Results for point defects in crystals that contain oxygen: substitution energy, maximum gap near the Fermi level and change in volume per atom

This table holds calculated substitution energy, maximum gap near the Fermi level and change in volume per atom for 8 point defects in crystals that contain oxygen. The calculations used SOGGA and were run in VASP.

```
crystal    crystal structure                      defect  substitution energy (eV)  max. gap near the Fermi level (eV)  change in volume (%)
Bi2SeO2               I4/mmm  Ta-doped, cell of 25 atoms                     -1.42                                 0.8                 2.939
Zn4GeSnO8              F-43m  Cd-doped, cell of 28 atoms                      1.06                                 0.7                 2.523
CuScO2              P6_3/mmc   Y-doped, cell of 32 atoms                      0.27                                 2.2                 2.428
CaV2O6                  C2/m   S-doped, cell of 54 atoms                      2.84                                 2.1                 2.278
HfSiO4              I4_1/amd  Ru-doped, cell of 48 atoms                     11.28                                 1.5                -0.411
SrTiO3                I4/mcm  Ge-doped, cell of 40 atoms                      4.15                                 2.0                -0.836
MgMoO4                  P2/c   V-doped, cell of 24 atoms                      1.24                                 2.4                -1.186
ZrO2                  P2_1/c  Ni-doped, cell of 24 atoms                     10.12                                 2.4                -2.039
```

Where the change in volume per atom is larger, the maximum gap near the Fermi level is mostly smaller. The tendency does not hold for Y-doped CuScO2 and Ru-doped HfSiO4. With 2.428 % against -0.411 %, Y-doped CuScO2 has the larger change in volume per atom, but its maximum gap near the Fermi level, 2.2 eV, is larger than that of Ru-doped HfSiO4, 1.5 eV.

I treat the defects as neutral and give their energies for atoms exchanged with the pure elements.